Band gap on the k-point mesh and maximum atomic spin moment for a set of crystals of space group Imma

For 18 crystals of space group Imma, the table gives the band gap on the k-point mesh and maximum atomic spin moment as obtained from PBE+U calculations carried out with VASP. A gap below 0.1 eV counts as zero. The mean atomic mass in the table is not a result of the calculations but follows directly from the chemical formula.

```
crystal	gap on the k-point mesh (eV)	max. spin moment of an atom (μB)	mean atomic mass (u)
MnAlTl2O4	0.00	4.6	69.3
Tl2FeCoF7	2.46	4.4	59.7
CsVWO6	1.80	0.0	51.5
RbMnHgF6	1.76	3.8	50.6
CsVInF5	0.19	1.9	49.2
CsCrPdF6	0.54	2.9	45.0
GaNiAg2F7	1.58	1.8	43.4
MnCrAg2F7	1.22	4.7	41.4
LiFe2AgO4	0.42	4.3	36.3
RbMnZnF6	1.84	3.8	35.5
V2SeO4F2	1.91	1.9	31.4
KGaCoF6	3.12	2.8	31.3
K2GaCoF7	3.40	2.8	30.9
KMn3F7	2.80	4.7	30.6
RbNaVF6	1.23	1.0	30.4
KCoNiF6	1.37	3.3	30.1
KNaMn2F7	0.59	4.6	27.7
LiNiSiO4	0.27	1.2	22.5
```

Of the crystals listed, K2GaCoF7 has the largest band gap on the k-point mesh, 3.40 eV, and MnAlTl2O4 the smallest, 0.00 eV. If the crystals are sorted by band gap on the k-point mesh, their mean atomic mass shows no clear pattern. The 3 crystals that contain gallium have a mean band gap on the k-point mesh of 2.70 eV, compared with 1.23 eV for the rest.